The table lists the volume per atom and band gap of 11 crystals of space group P6_3mc, all calculated with r2SCAN+rVV10 in VASP.

```
crystal  volume per atom (Å³)  band gap (eV)
MoPI                   21.006           0.00
SnSe2                  26.298           0.74
ZrS2                   23.107           1.28
NbGaC2                 13.430           0.37
TaGaC2                 13.273           0.78
VTe2                   26.397           0.00
VBC2                    8.980           0.00
VGaC2                  11.886           0.45
PbSe                   31.988           0.20
Li2SeS                 17.620           0.78
VBiC2                  17.231           0.25
```

At the top of the volume per atom range stands PbSe with 31.988 Å³. At the bottom stands VBC2 with 8.980 Å³. Knowing the volume per atom of a crystal here says little about its band gap.